Table of maximum atomic orbital moment and maximum atomic spin moment for point defects in crystals that contain zirconium

Below are 7 point defects in crystals that contain zirconium, each with its maximum atomic orbital moment and maximum atomic spin moment as calculated with PBEsol+SOC in VASP. The geometries come from an earlier relaxation with r2SCAN, not from the method used for the values.

| crystal | crystal structure | defect | max. orbital moment of an atom (μB) | max. spin moment of an atom (μB) |
|---|---|---|---|---|
| Ba2ZrO4 | I4/mmm | V-doped, cell of 35 atoms | 0.03 | 0.90 |
| ZrSiO4 | I4_1/amd | Ta-doped, cell of 48 atoms | 0.22 | 0.68 |
| ZrGeO4 | I4_1/a | Ta-doped, cell of 24 atoms | 0.19 | 0.65 |
| Zr3TiO8 | I-42m | Zr vacancy (8-fold site), cell of 23 atoms | 0.00 | 0.54 |
| ZrO2 | Pca2_1 | 25% Ca | 0.01 | 0.50 |
| BaZrO3 | cubic perovskite | As-doped, cell of 40 atoms | 0.00 | 0.31 |
| ZrP2S6 | P4_2/m | Pb-doped, cell of 36 atoms | 0.00 | 0.25 |

The maximum atomic spin moment ranges from 0.25 μB for Pb-doped ZrP2S6 up to 0.90 μB for V-doped Ba2ZrO4. Crystals with a larger maximum atomic spin moment mostly have a larger maximum atomic orbital moment too. V-doped Ba2ZrO4 and Ta-doped ZrSiO4 go against this. V-doped Ba2ZrO4 has the larger maximum atomic spin moment, 0.90 μB to 0.68 μB, while its maximum atomic orbital moment of 0.03 μB is smaller than the 0.22 μB of Ta-doped ZrSiO4.